### Crystals that contain iodine: calculated volume per atom and Young's modulus

Calculations with optB88-vdW in CP2K have given us the volume per atom and Young's modulus of 16 crystals that contain iodine, which are set out in the table below.

```
crystal   structure  volume per atom (Å³)  Young's modulus (GPa)
Rb4I3Br       Pm-3m                 47.54                   16.3
CsRbICl        P4mm                 47.45                   13.2
BaIBr          P3m1                 45.71                   14.0
Cs2SnI6       Fm-3m                 45.42                   16.0
CsSnI2Cl     P4/mmm                 44.73                   22.6
Cs2HfI6       Fm-3m                 44.40                   18.0
Rb4IBr3       Pm-3m                 43.27                   18.2
SrIBr          P3m1                 40.98                   18.6
CsSnICl2     P4/mmm                 40.16                   23.6
CsGeI2Br       Pmmm                 40.06                   24.8
SnIBr          P3m1                 38.72                   19.2
Ge3I5Br        P3m1                 36.55                   22.2
Ge3I4Br2      P-3m1                 35.24                   23.5
GeIBr          P3m1                 33.47                   25.5
AuI        P4_2/ncm                 33.14                   19.9
La2I3Cl3       Amm2                 32.59                   35.7
```

In most cases, the crystals whose volume per atom is larger are those whose Young's modulus is lower. The comparison between CsGeI2Br and AuI runs the other way. Although the volume per atom of CsGeI2Br is larger, at 40.06 Å³ against 33.14 Å³, its Young's modulus is higher, at 24.8 GPa against 19.9 GPa. Taking the mean Young's modulus separately, we obtain 15.9 GPa for the 3 crystals that contain rubidium and 21.8 GPa for all others.